## Data set: work function and surface energy of films with (111) faces that contain silver

The table below gives calculated work function and surface energy for 7 films with (111) faces that contain silver, obtained with PBEsol as implemented in GPAW.

| crystal | crystal structure | film | work function (eV) | surface energy (J/m²) |
|---|---|---|---|---|
| InAg3(111) | Cu3Au type | 7.2 Å | 4.513 | 0.85 |
| Ag(111) | fcc | 21.1 Å | 4.557 | 1.03 |
| TiAg3(111) | Cu3Au type | 7.1 Å | 4.310 | 1.11 |
| NiAg3(111) | Cu3Au type | 6.8 Å | 4.850 | 1.19 |
| Ag3Pt(111) | Cu3Au type | 6.9 Å | 5.037 | 1.20 |
| Cu3Ag(111) | Cu3Au type | 6.4 Å | 4.877 | 1.42 |
| AgW3(111) | Cu3Au type | 6.9 Å | 5.290 | 2.80 |

On the whole, surface energy and work function rise together: where the surface energy is higher, the work function tends to be larger as well. The trend does not hold for TiAg3(111) and InAg3(111). Although TiAg3(111) has the higher surface energy of the two (1.11 J/m² versus 0.85 J/m²), its work function of 4.310 eV is smaller than that of InAg3(111) (4.513 eV). At 5.290 eV, the work function of AgW3(111) is the largest in the table, whereas that of TiAg3(111), at 4.310 eV, is the smallest.